# Table of volume per atom and density for crystals of space group P4mm

We calculated the volume per atom and density of 15 crystals of space group P4mm with PET-OMat-S as implemented in UPET, and the values are collected in the table. Unlike the other columns, the mean atomic mass was derived from the chemical formula rather than from the calculations.

```
crystal       volume per atom (Å³)  mean atomic mass (u)  density (g/cm³)
NaSr2SiI                     43.96                 70.64              2.7
Zn3Pb3Se4S2                  25.12                 99.81              6.6
GaAgTeSe                     23.51                 96.04              6.8
NbAlRhMo                     15.69                 79.69              8.4
ZrHfPb2O6                    14.72                 78.01              8.8
TiCoIr2                      14.20                122.81             14.4
Ti2Al3IrRu4                  14.04                 77.32              9.1
Mn3CuAs2                     13.93                 63.03              7.5
HfTiPb2O6                    13.90                 73.68              8.8
Al7Cu3Ir2Ru2                 13.43                 69.01              8.5
TiCoCu2                      12.65                 58.47              7.7
MnCo2Pd                      12.63                 69.81              9.2
Fe4CoNi3                     11.26                 57.30              8.5
Nb3Ru3CN5                    10.51                 55.33              8.7
MnFeCo2                      10.41                 57.16              9.1
```

Of the crystals in the table, NaSr2SiI had the largest volume per atom (43.96 Å³) and MnFeCo2 the smallest volume per atom (10.41 Å³). The mean atomic mass tended to be higher where the volume per atom was larger, with some exceptions. The trend was broken by NaSr2SiI and TiCoIr2: although the volume per atom was larger for NaSr2SiI (43.96 Å³) than for TiCoIr2 (14.20 Å³), the mean atomic mass of NaSr2SiI was lower, at 70.64 u against 122.81 u. The crystals TiCoIr2 and Mn3CuAs2 had nearly the same volume per atom (14.20 Å³ and 13.93 Å³) but clearly different values of mean atomic mass (122.81 u and 63.03 u).